### A worked example: density, density of states near the Fermi level and volume per atom in crystals that contain indium

Each row of the table is one of 16 crystals that contain indium, and the columns give the density, density of states near the Fermi level and volume per atom. These values were obtained by calculation with LDA in VASP.

```
crystal	density (g/cm³)	DOS within 0.2 eV of the Fermi level (states/eV per atom)	volume per atom (Å³)
TiIn2NiO6 (P-6m2)	6.4	0.15	11.153
InPt5Si (P4/mmm)	17.1	0.44	15.476
Al2InAsN2 (I-4m2)	4.9	0.17	15.289
InAgAu3 (P3m1)	14.0	0.32	19.284
AlInSbP (R3m)	4.6	0.08	26.465
InAg2 (R3m)	10.2	0.30	17.991
In2Ni3Au (P6/mmm)	10.5	0.76	15.844
In3CoAu (P3m1)	10.7	0.32	18.679
In4As3N (Amm2)	6.1	0.17	23.905
Ti2In (I4/mmm)	6.7	1.14	17.481
InAu2As (Pmn2_1)	12.5	0.35	19.398
InFeO3 (P6_3/mmc)	6.7	0.65	10.825
LiInO (P4/mmm)	6.0	0.15	12.669
In3Ag2Au (Amm2)	10.8	0.29	19.346
Ti2InC (P6_3/mmc)	6.5	0.31	14.316
In2CO (P3m1)	6.7	0.19	15.914
```

Start by finding the ends of the range. AlInSbP has the largest volume per atom in the table, 26.465 Å³, and InFeO3 has the smallest volume per atom, 10.825 Å³. It is worth checking whether volume per atom and density are related. In this table they show no clear connection.

Density is simply mass per volume, here the mean atomic mass divided by the volume per atom. With u and Å³ as units, multiplying by 1.6605 gives the density in g/cm³. A mean volume per atom of 12.640 Å³ for the 4 crystals that contain oxygen stands against 18.623 Å³ for all the others.

We cannot tell from these calculations whether all of the crystals can be made. Some of them exist only on paper.